## Point defects in crystals that contain oxygen: calculated gap between filled and empty levels, substitution energy and change in volume per atom

Using VASP 6.6.1 at the PBEsol level, I obtained the gap between filled and empty levels, substitution energy and change in volume per atom for 8 point defects in crystals that contain oxygen, as tabulated below.

| crystal | crystal structure | defect | gap between filled and empty levels (eV) | substitution energy (eV) | change in volume (%) |
|---|---|---|---|---|---|
| ScAlO3 | R3c | Sn-doped, cell of 40 atoms | 0.159 | 6.40 | 4.21 |
| ScGaCu2O4 | P-3m1 | In-doped, cell of 32 atoms | 0.947 | 0.71 | 2.81 |
| ZrO2 | P4_2/nmc | N-doped, cell of 24 atoms | 0.168 | 5.54 | 0.67 |
| LuTaO4 | C2/c | Nb-doped, cell of 24 atoms | 3.608 | 0.40 | -0.07 |
| Ga3InO6 | R3 | Sc-doped, cell of 40 atoms | 2.393 | -4.86 | -0.54 |
| ScAlGaInO6 | R3 | Mg-doped, cell of 40 atoms | 0.000 | -0.44 | -0.96 |
| BaTiO3 | P4mm | Lu-doped, cell of 40 atoms | 0.000 | 0.20 | -1.50 |
| CaH2CClO3 | C2/m | Sc-doped, cell of 32 atoms | 0.230 | 0.86 | -3.59 |

The gap between filled and empty levels does not follow the change in volume per atom in any clear way here.

Here the defects carry no charge, and atoms removed or added are exchanged with the pure elements.